Here you find calculated band gap, effective electron mass, volume per atom and effective hole mass for 9 crystals that contain magnesium. The method is PBEsol, and the program is Quantum ESPRESSO.

| crystal | structure | band gap (eV) | electron mass (mₑ) | volume per atom (Å³) | hole mass (mₑ) |
|---|---|---|---|---|---|
| MgZnGeSnO6 | R3 | 2.38 | 0.259 | 10.6 | 2.243 |
| MgAlGaO4 | Imma | 3.92 | 0.326 | 10.0 | 1.632 |
| MgSb2O6 | P4_2/mnm | 1.19 | 0.263 | 11.4 | 1.485 |
| MgS2 | Pa-3 | 2.30 | 0.707 | 18.6 | 0.949 |
| SrMgSO | R3m | 2.24 | 0.304 | 17.3 | 0.616 |
| Mg4CdSe3S2 | I-4m2 | 1.97 | 0.192 | 25.0 | 0.609 |
| Mg3Be2Se4S | I-4m2 | 2.62 | 0.264 | 21.4 | 0.550 |
| Mg2Cd2TeSe3 | P3m1 | 0.87 | 0.113 | 28.8 | 0.391 |
| Mg3Zn2CdTe6 | Cm | 1.32 | 0.108 | 31.6 | 0.251 |

The volume per atom is largest for Mg3Zn2CdTe6 (31.6 Å³) and smallest for MgAlGaO4 (10.0 Å³). As a rule, a larger volume per atom comes with a smaller effective hole mass. There may be exceptions. The trend is not strict. For MgZnGeSnO6 the volume per atom is 10.6 Å³, for MgAlGaO4 it is 10.0 Å³. So MgZnGeSnO6 has the larger volume per atom. But the effective hole mass of MgZnGeSnO6 (2.243 mₑ) is larger than that of MgAlGaO4 (1.632 mₑ). Of the crystals listed, 3 contain cadmium. Their volume per atom averages 28.5 Å³, against 14.9 Å³ for the others.